For 9 crystals that contain sulfur, the table gives the band gap and mean nearest-neighbour distance as calculated with PBEsol in VASP.

| crystal | band gap (eV) | mean nearest-neighbour distance (Å) |
|---|---|---|
| CdSO4 (Pmn2_1) | 3.3 | 1.61 |
| K2HfSb2S6 (P-3) | 1.8 | 2.67 |
| ZnCd2S3 (Cmc2_1) | 1.3 | 2.39 |
| Cd8Se5S3 (R3m) | 0.5 | 2.58 |
| HfTiS4 (Pmmn) | 0.4 | 2.39 |
| CdGeS2 (Pm) | 0.0 | 2.51 |
| Be3Hg2Se3S2 (R3m) | 0.0 | 2.26 |
| Cd6TeSeS4 (P3m1) | 0.0 | 2.56 |
| Zn2SeS (R-3m) | 0.0 | 2.55 |

Of the crystals in the table, K2HfSb2S6 has the largest mean nearest-neighbour distance, 2.67 Å, and CdSO4 the smallest mean nearest-neighbour distance, 1.61 Å. Knowing the band gap of a crystal here says little about its mean nearest-neighbour distance.

The band gaps obtained with PBEsol are typically smaller than those found by measurement.